# Fermi velocity and density of states at the Fermi level across crystals of two elements

The table below lists the calculated Fermi velocity and density of states at the Fermi level of 8 crystals of two elements. All values were obtained with r2SCAN in VASP.

| crystal | structure | mean Fermi velocity (×10⁵ m/s) | DOS at the Fermi level (states/eV per atom) |
|---|---|---|---|
| ZrC | NiAs type | 6.7 | 0.152 |
| HfN | NiAs type | 5.5 | 0.264 |
| HfN | rock salt | 11.1 | 0.300 |
| CoSi2 | fluorite | 7.9 | 0.321 |
| TiN | rock salt | 7.3 | 0.415 |
| NiSi2 | I4/mmm | 7.2 | 0.467 |
| NiS | rock salt | 7.2 | 0.617 |
| YNb | R-3m | 4.8 | 1.174 |

The spread in density of states at the Fermi level is bounded by ZrC, at 0.152 states/eV per atom, and YNb, at 1.174 states/eV per atom. Within this set, density of states at the Fermi level and Fermi velocity vary without an evident link.